Here are 8 crystals with the cubic perovskite structure with their maximum zone-centre phonon frequency without LO shift and lattice parameter a. The values were calculated with AM05, using SIESTA.

| crystal | max. phonon at Γ, no LO shift (cm⁻¹) | a (Å) |
|---|---|---|
| BaZrO3 | 503 | 4.19 |
| BaSnO3 | 611 | 4.16 |
| HfPbO3 | 571 | 4.12 |
| SrHfO3 | 592 | 4.11 |
| CaHfO3 | 628 | 4.07 |
| MgHfO3 | 665 | 4.05 |
| BaTiO3 | 470 | 3.98 |
| SrTiO3 | 529 | 3.90 |

MgHfO3 has the highest maximum zone-centre phonon frequency without LO shift in the table, at 665 cm⁻¹. The lowest maximum zone-centre phonon frequency without LO shift belongs to BaTiO3, at 470 cm⁻¹. If you sort the crystals by maximum zone-centre phonon frequency without LO shift, the lattice parameter a jumps around without any clear trend. Averaged over the 4 crystals that contain hafnium, the maximum zone-centre phonon frequency without LO shift is 614 cm⁻¹. For the remaining crystals the mean is 528 cm⁻¹.